I used the unnamed code with r2SCAN to calculate the formation energy, c-axis lattice thermal conductivity at 300 K and minimum direct gap of 8 crystals that contain magnesium, and the table lists the results.

```
crystal             formation energy (eV/atom)  c-axis lattice thermal conductivity at 300 K (W/(m K))  minimum direct gap (eV)
MgHgTe2 (I-42d)                        −0.6164                                                     1.0                    1.236
Mg2ZnCd2Te5 (R3m)                      −0.7496                                                     3.9                    1.566
Mg2Zn2TeS3 (P3m1)                      −1.0899                                                     4.1                    0.674
MgCdTe2 (I-42d)                        −0.8120                                                     5.6                    2.105
Mg2Zn3SeS4 (I-4m2)                     −1.2056                                                     8.7                    2.962
MgZn4Te5 (I-4m2)                       −0.6540                                                     9.1                    1.924
Mg4Te3Se (P-4m2)                       −1.1483                                                     9.9                    2.796
MgZn4S5 (I-4m2)                        −1.1238                                                    13.0                    2.890
```

- Where one crystal has a larger minimum direct gap than another, its c-axis lattice thermal conductivity at 300 K is in most cases higher too.
- Compared with Mg4Te3Se, Mg2Zn3SeS4 has a larger minimum direct gap, 2.962 eV against 2.796 eV. Its c-axis lattice thermal conductivity at 300 K, however, is lower: 8.7 W/(m K) for Mg2Zn3SeS4 and 9.9 W/(m K) for Mg4Te3Se.
- The minimum direct gap ranges from 0.674 eV for Mg2Zn2TeS3 to 2.962 eV for Mg2Zn3SeS4.